A comparison of formation energy and volume per atom among crystals that contain germanium

Using WC calculations run in GPAW, the formation energy and volume per atom were determined for 10 crystals that contain germanium. The results are shown below.

| crystal | structure | formation energy (eV/atom) | volume per atom (Å³) |
|---|---|---|---|
| GeC | NiAs type | 1.2837 | 10.544 |
| GeSnO4 | P-4m2 | -1.4715 | 10.601 |
| WMoSi3Ge | Amm2 | -0.3749 | 13.811 |
| LiBe2Ge2 | P4/nmm | -0.0264 | 14.428 |
| WMoGe4 | P4/mmm | -0.1293 | 14.984 |
| NaBe2Ge2 | P4/nmm | 0.0323 | 15.427 |
| GeSn2C | P3m1 | 0.6324 | 21.738 |
| CdCu2GeSe4 | I-42m | -0.3197 | 22.752 |
| LaAlGe | P-6m2 | -0.7249 | 23.009 |
| Ge3Sn | P-4m2 | 0.0374 | 25.744 |

Within this set, the volume per atom of a crystal gives little indication of its formation energy. The volume per atom ranges from 10.544 Å³ for GeC to 25.744 Å³ for Ge3Sn.